# Calculated minimum direct gaps of crystals of space group P-3m1

The table lists the minimum direct gaps of 12 crystals of space group P-3m1, calculated with LDA in SIESTA. The structures used here come from an earlier relaxation with r2SCAN. Unlike the other columns, the mean atomic mass does not come from the calculations but from the formula.

| crystal | mean atomic mass (u) | minimum direct gap (eV) |
|---|---|---|
| Ba2CaHf3O9 | 66 | 3.644 |
| Ba2CaZr3O9 | 49 | 3.264 |
| TiSiO4 | 23 | 3.181 |
| Ba2CaTi3O9 | 40 | 1.935 |
| Ca2NF | 28 | 1.545 |
| GaInAg2O4 | 58 | 1.126 |
| ScInCu2O4 | 44 | 1.101 |
| K2PtC2 | 59 | 1.020 |
| Na2PdC2 | 35 | 0.945 |
| Ba2CaSn3O9 | 54 | 0.923 |
| In2O3 | 56 | 0.660 |
| Mg2NF | 20 | 0.206 |

There is no clear relation between mean atomic mass and minimum direct gap in this table. Replacing one element by the next one down its group raises the minimum direct gap each time: Ba2CaTi3O9 1.935 eV, Ba2CaZr3O9 3.264 eV, Ba2CaHf3O9 3.644 eV. The minimum direct gap ranges from 0.206 eV for Mg2NF to 3.644 eV for Ba2CaHf3O9. Splitting the table into the 4 crystals that contain barium and the rest gives mean minimum direct gaps of 2.442 eV and 1.223 eV.